### Computed density of states near the Fermi level and surface energy for films with (010) faces

The density of states near the Fermi level and surface energy of 13 films with (010) faces were calculated with PBE in VASP, and the results are collected in the following table.

| crystal | crystal structure | film | DOS within 0.2 eV of the Fermi level (states/eV per atom) | surface energy (J/m²) |
|---|---|---|---|---|
| Hf3O8(010) | Cmmm | 16.8 Å | 1.291 | 0.62 |
| NaY2ScS4(010) | C2/m | 3.9 Å | 0.641 | 0.81 |
| In2Ir(010) | Fddd | 10.0 Å | 0.586 | 0.91 |
| PdPtGe2(010) | Pmc2_1 | 18.8 Å | 0.454 | 1.52 |
| Ni3PdSi4(010) | P2_1/m | 8.5 Å | 0.391 | 1.64 |
| AlNiCu(010) | Cm | 8.2 Å | 0.564 | 1.65 |
| CoNiGe2(010) | Pmc2_1 | 6.0 Å | 0.482 | 1.77 |
| ZrWSi2(010) | Pmc2_1 | 5.0 Å | 0.506 | 1.85 |
| CoNiSiGe(010) | Pmc2_1 | 17.7 Å | 0.380 | 1.86 |
| RhRu3(010) | Pmmn | 6.5 Å | 1.408 | 2.48 |
| FeB(010) | Pnma | 7.4 Å | 0.921 | 3.09 |
| Hf2TiWC4(010) | C2/m | 7.9 Å | 0.308 | 3.12 |
| TiW5(010) | Cmmm | 6.7 Å | 0.920 | 3.25 |

Neither a rising nor a falling trend of the surface energy with the density of states near the Fermi level can be identified in these data. The surface energy ranges from 0.62 J/m² for Hf3O8(010) to 3.25 J/m² for TiW5(010). Among the entries, 3 crystals contain tungsten. Their mean surface energy is 2.74 J/m², against 1.64 J/m² for the rest of the table.